# Crystals of space group C2/m: calculated shear modulus, mean nearest-neighbour distance and transverse speed of sound

The table gives the shear modulus, mean nearest-neighbour distance and transverse speed of sound of 9 crystals of space group C2/m, all of which I computed at the MACE-MPA-0 level using MACE.

| crystal | shear modulus (GPa) | mean nearest-neighbour distance (Å) | transverse speed of sound (km/s) |
|---|---|---|---|
| Hf5NbC6 | 202 | 2.30 | 4.1 |
| Pt6Si3Ge | 59 | 2.50 | 2.0 |
| Ta3Nb4C7 | 195 | 2.23 | 4.3 |
| SnPb5Te6 | 20 | 3.25 | 1.6 |
| Hf2In2O7 | 28 | 2.01 | 2.0 |
| Si5C | 46 | 2.04 | 4.3 |
| Pb6SeS5 | 24 | 3.00 | 1.8 |
| ZrTa5N6 | 80 | 2.15 | 2.5 |
| Na4PtRuSb4 | 11 | 2.84 | 1.4 |

I observe a tendency for the shear modulus to increase along with the transverse speed of sound, with some exceptions. An exception: Si5C has a higher transverse speed of sound than ZrTa5N6 (4.3 km/s against 2.5 km/s), yet its shear modulus of 46 GPa is lower than the 80 GPa of ZrTa5N6. I find a mean transverse speed of sound of 4.2 km/s for the 3 crystals that contain carbon, and of 1.9 km/s for all others.